# Values of band gaps for crystals that contain tin

For 15 crystals that contain tin, the band gaps were computed with PW91 using ABINIT, and the results are given in the table. Before these calculations, all structures had been relaxed using PBE. Unlike the other columns, the mean atomic mass is derived from the formula rather than from the calculations.

```
crystal	structure	band gap (eV)	mean atomic mass (u)
Si6SnC	R3m	0.0	37
SiGeSn3C3	R3m	0.0	62
SnPbBi2	P3m1	0.0	186
GeSnO4	Cmmm	0.6	43
Si7SnC8	P3m1	0.7	26
HfSiGeSn3N8	Pm	1.0	53
SiGeSn2O8	Immm	1.1	39
Si2GeSn3N8	Pm	1.2	43
SrY2SnO6	R32	1.3	48
SnSiO4	P-42_1m	1.7	35
TiSnPb2O6	P4/mmm	1.9	68
Sr2TiSnO6	P4/mmm	1.9	44
SnO2	Cc	2.1	50
SnCO4	C2	2.2	32
Ba2ZrSnO6	Fm-3m	3.6	58
```

The mean atomic mass and the band gap of these crystals show no evident connection. Separating the 9 crystals that contain oxygen from the rest gives mean band gap values of 1.8 eV and 0.5 eV respectively.